**Crystals of space group P3m1 that contain oxygen: density and mean nearest-neighbour distance**

Using PET-OMAD-S in UPET, the density and mean nearest-neighbour distance were calculated for 12 crystals of space group P3m1 that contain oxygen, and these values make up the table below. The mean atomic mass in the table is not a result of the calculations, since it follows directly from the chemical formula.

```
crystal,density (g/cm³),mean atomic mass (u),mean nearest-neighbour distance (Å)
HfSi2GeO8,2.915,36.27,1.6751
MgZn2O3,4.746,33.84,1.9703
MgZn7O8,5.354,38.12,1.9709
Mg3ZnO4,3.532,25.29,1.9758
AlInCO,5.152,42.45,1.9878
WMoCO,10.751,76.95,1.9990
ZnHgO2,8.759,74.49,2.0105
NbWCO,10.089,76.19,2.0130
ZnCdO2,6.285,52.45,2.0433
MgHg2O3,8.634,78.91,2.0732
MgCd2O3,5.596,49.52,2.0797
LaSc2BiO6,6.602,53.38,2.2148
```

In most cases, the crystals with a higher mean atomic mass are also the ones whose mean nearest-neighbour distance is larger, so the two properties tend to rise together. Not all crystals fit this pattern, as the case of WMoCO and MgCd2O3 shows: the mean atomic mass of WMoCO is higher (76.95 u against 49.52 u), while its mean nearest-neighbour distance is smaller (1.9990 Å against 2.0797 Å). The series MgZn2O3 1.9703 Å, MgCd2O3 2.0797 Å, MgHg2O3 2.0732 Å shows no steady trend in mean nearest-neighbour distance as one element is replaced by the next one down its group. This type of calculation does not reveal whether each of these crystals can be made, and some of them have only been proposed on paper.